**Crystals that contain arsenic, calculated maximum atomic spin moment and degree of spin polarisation near the Fermi level**

This page collects calculated maximum atomic spin moment and degree of spin polarisation near the Fermi level for 17 crystals that contain arsenic. The calculations used PBE in CP2K. All calculations start from structures relaxed with PBEsol. The mean atomic mass is not a calculated result. It follows from the formula.

| crystal | max. spin moment of an atom (μB) | degree of spin polarisation (%) | mean atomic mass (u) |
|---|---|---|---|
| MnPd2As (Heusler) | 4.4 | 9.5 | 85.7 |
| Mn2Au2SbAs (P4mm) | 4.1 | 11.0 | 116.7 |
| Mn2AgAuAs2 (P-4m2) | 4.1 | 8.3 | 94.1 |
| MnRuAs (P-62m) | 4.0 | 39.9 | 77.0 |
| MnCuAs (Pmm2) | 3.8 | 11.3 | 64.5 |
| Mn2CuAgAs2 (P-4m2) | 3.8 | 27.5 | 71.9 |
| VMnAs (P4/nmm) | 3.2 | 0.2 | 60.3 |
| VCrAs2 (P-3m1) | 3.0 | 19.8 | 63.2 |
| CrAs (NiAs type) | 2.9 | 26.4 | 63.5 |
| LaCrAsO (P4/nmm) | 2.6 | 34.0 | 70.5 |
| Fe2AsBr (P-6m2) | 2.3 | 34.4 | 66.6 |
| CaTiAsBr (Pmm2) | 2.2 | 81.3 | 60.7 |
| Mg3Fe3As4 (P-43m) | 1.6 | 44.7 | 54.0 |
| KFe2As2 (I4/mmm) | 1.1 | 64.7 | 60.1 |
| Ti4MoAs4C (P3m1) | 0.7 | 2.9 | 59.9 |
| CaCo2As2 (I4/mmm) | 0.7 | 22.6 | 61.6 |
| SrCo2As2 (I4/mmm) | 0.5 | 27.8 | 71.1 |

A larger maximum atomic spin moment mostly goes with a higher mean atomic mass here. VMnAs breaks the pattern when set beside SrCo2As2. Its maximum atomic spin moment is larger (3.2 μB against 0.5 μB). Its mean atomic mass, however, is lower (60.3 u against 71.1 u). The maximum atomic spin moment ranges from 0.5 μB for SrCo2As2 to 4.4 μB for MnPd2As.